## Survey of outward shift of the neighbours, maximum shift of a host atom and density of states near the Fermi level in point defects in crystals that contain lithium

The table lists the outward shift of the neighbours, maximum shift of a host atom and density of states near the Fermi level of 14 point defects in crystals that contain lithium, calculated with r2SCAN in the unnamed code.

| crystal | crystal structure | defect | mean outward shift of neighbours (Å) | max. shift of a host atom (Å) | DOS within 0.4 eV of the Fermi level (states/eV per atom) |
|---|---|---|---|---|---|
| LiTiO2 | R-3m | Li vacancy, cell of 27 atoms | 0.1 | 0.10 | 0.42 |
| Li7Sn2 | Cmmm | Li-on-Sn antisite (next to 13 Li and 1 Sn), cell of 36 atoms | 0.1 | 0.16 | 0.19 |
| Li2Mg | Cmcm | Li-on-Mg antisite, cell of 36 atoms | 0.0 | 0.07 | 0.45 |
| Li3Ag3Sn2 | Pmm2 | Sn vacancy (site 1 of 2), −1% biaxial strain in the (001) plane, cell of 31 atoms | 0.0 | 0.21 | 0.28 |
| LiAlSi | P4/nmm | Li-on-Al antisite, cell of 24 atoms | 0.0 | 0.14 | 0.19 |
| LiHg3 | P6_3/mmc | Li vacancy, +1.2% biaxial strain in the (0001) plane, cell of 23 atoms | 0.0 | 0.05 | 0.30 |
| LiMg14Sn | Amm2 | Mg vacancy (site 6 of 7), cell of 31 atoms | 0.0 | 0.09 | 0.36 |
| Li7Mg | P-6m2 | Li vacancy (site 3 of 3), cell of 47 atoms | 0.0 | 0.10 | 0.42 |
| Li4CuAgBi2 | R3m | Cu vacancy, cell of 31 atoms | -0.1 | 0.47 | 0.09 |
| NaLiGa8 | C2/m | Ga vacancy (site 4 of 4), cell of 29 atoms | -0.1 | 0.21 | 0.26 |
| Li7Pb2 | Cmmm | Li vacancy (site 1 of 6), cell of 35 atoms | -0.2 | 0.34 | 0.18 |
| Li | bcc | Li vacancy, cell of 53 atoms | -0.2 | 0.21 | 0.44 |
| Li2In2Ag | R3m | Li vacancy (8-fold site), cell of 34 atoms | -0.2 | 0.33 | 0.23 |
| LiSc2Co | Heusler | Sc vacancy, cell of 31 atoms | -0.4 | 0.98 | 0.73 |

A larger outward shift of the neighbours generally goes with a smaller maximum shift of a host atom. Compare the Li-on-Sn antisite in Li7Sn2 and the Li-on-Mg antisite in Li2Mg. The outward shift of the neighbours is larger for the Li-on-Sn antisite in Li7Sn2 (0.1 Å) than for the Li-on-Mg antisite in Li2Mg (0.0 Å), while the maximum shift of a host atom is larger for the Li-on-Sn antisite in Li7Sn2 (0.16 Å) than for the Li-on-Mg antisite in Li2Mg (0.07 Å). Likewise, the outward shift of the neighbours of the Li vacancy in LiTiO2 is larger than that of the Li vacancy in LiHg3 (0.1 Å against 0.0 Å), but its maximum shift of a host atom, at 0.10 Å, is larger than that of the Li vacancy in LiHg3 (0.05 Å). The maximum shift of a host atom ranges from 0.05 Å for the Li vacancy in LiHg3 to 0.98 Å for the Sc vacancy in LiSc2Co.